Calculated distance to the site's neighbours, density of states near the Fermi level and change in volume per atom of point defects in crystals that contain tantalum

Below are the distance to the site's neighbours, density of states near the Fermi level and change in volume per atom of 14 point defects in crystals that contain tantalum. They come from PBE+D3(BJ) calculations in GPAW 26.7.0.

```
crystal   crystal structure                                            defect  mean distance to neighbours (Å)  DOS within 0.4 eV of the Fermi level (states/eV per atom)  change in volume (%)
Ta2Se                P4/nmm                        Br-doped, cell of 24 atoms                           3.0025                                                       0.59                 3.437
TaNbS4             P6_3/mmc                                          12.5% As                           2.6770                                                       0.55                 1.597
TaMoSe3S               P3m1  16.7% As, +1% biaxial strain in the (0001) plane                           2.7176                                                       0.48                 0.437
TaSe2             CdI2 type     25% P, −3% biaxial strain in the (0001) plane                           2.4678                                                       0.45                -4.104
TaS2              CdI2 type                                          11.1% Sc                           2.5135                                                       0.41                 1.945
TaMoSe4               P-6m2                        As-doped, cell of 24 atoms                           2.5448                                                       0.39                -1.014
TaWS4                 P-6m2                        As-doped, cell of 24 atoms                           2.6376                                                       0.37                 0.404
TaWSe2S2               P3m1                                             25% P                           2.4472                                                       0.36                 0.211
Ta2WMoS8               Pmm2                                          6.25% Cl                           2.4971                                                       0.34                -0.125
TaSnSe4                P2/m                        Bi-doped, cell of 24 atoms                           2.8616                                                       0.33                 1.140
TaMoS4                P-3m1                        Re-doped, cell of 36 atoms                           2.3963                                                       0.25                -1.351
TaW3Se8                Pmm2                                          6.25% Bi                           2.9689                                                       0.25                 2.185
TaMoSeS3               P3m1                        Bi-doped, cell of 24 atoms                           2.6740                                                       0.22                 4.334
TaW2MoS8               Pmm2                        Bi-doped, cell of 24 atoms                           2.6455                                                       0.19                 5.792
```

Density of states near the Fermi level and change in volume per atom vary without a clear pattern across the table. The 5 crystals that contain tungsten have a mean density of states near the Fermi level of 0.30 states/eV per atom. The others have a mean of 0.41 states/eV per atom.